The table lists the band gap and mean nearest-neighbour distance of 12 films that contain oxygen. All values were calculated with vdW-DF-cx in SIESTA 5.4.2.

```
crystal,crystal structure,film,band gap (eV),mean nearest-neighbour distance (Å)
KCaCO3F(11-20),P-6m2,12.9 Å,4.355,1.7806
SiGeO4(010),Cmmm,6.2 Å,2.059,1.7930
TiSiO4(010),Cmmm,12.6 Å,1.071,1.8154
CrO2(100),P4_2/mnm,11.0 Å,0.000,1.8457
TiO2(100),C2/m,17.6 Å,2.748,1.8519
ZnWO4(010),P2/c,5.8 Å,3.444,1.8605
TiIrO4(100),Cmmm,12.8 Å,0.000,1.9235
Ta2O5(010),Cmmm,19.5 Å,0.880,1.9292
HfO2(100),P4_2/nmc,7.1 Å,3.723,2.0120
SnO2(001),rutile,6.4 Å,0.531,2.0271
ZnO(001),rock salt,6.4 Å,0.993,2.1202
MgO(001),rock salt,12.6 Å,3.867,2.1257
```

Looking at the mean nearest-neighbour distance and the band gap together, we find no clear relation between them. The mean nearest-neighbour distance of ZnO(001) (2.1202 Å) is close to that of MgO(001) (2.1257 Å). The band gap is not close, though. It is 0.993 eV for ZnO(001) and 3.867 eV for MgO(001).